Comparing crystals that contain tellurium by band gaps

For 16 crystals that contain tellurium we calculated the band gaps with vdW-DF-cx in Quantum ESPRESSO, and the results are in the table below. All geometries were relaxed with PBE+D3(BJ) beforehand. The mean atomic mass in the table comes straight from the formula, not from the calculations.

```
crystal              band gap (eV)  mean atomic mass (u)
Al2Ga2Te2SeS (P3m1)           0.67                    70
Ga4Te2SeS (P3m1)              0.43                    81
ScAsTeSe2 (R3m)               0.56                    81
MoTeS (R3m)                   0.31                    85
ScSbTe2Se (R3m)               0.00                   100
InSbTeSe2 (R3m)               0.26                   104
Bi4Sb4Te3Se3S6 (Pm)           0.21                   107
La3Sc2GaTe9 (P31m)            0.53                   115
InTe (R3m)                    0.16                   121
In3Te4 (R-3m)                 0.00                   122
Hf2SiGeTe8 (Cm)               0.15                   123
InSbTe3 (Cm)                  0.00                   124
HfGeTe4 (Cmc2_1)              0.16                   127
PtTeSe (P3m1)                 0.00                   134
PtTe2 (CdI2 type)             0.00                   150
Bi2Te3 (R-3m)                 0.23                   160
```

If we split the table, the 3 crystals that contain gallium average 0.54 eV in band gap, and the remaining ones 0.16 eV. There is a rough trend that the band gap is smaller where the mean atomic mass is higher. Bi2Te3 and ScSbTe2Se go the other way. Although the mean atomic mass of Bi2Te3 (160 u) is higher than that of ScSbTe2Se (100 u), the band gap of Bi2Te3 (0.23 eV) is larger than that of ScSbTe2Se (0.00 eV).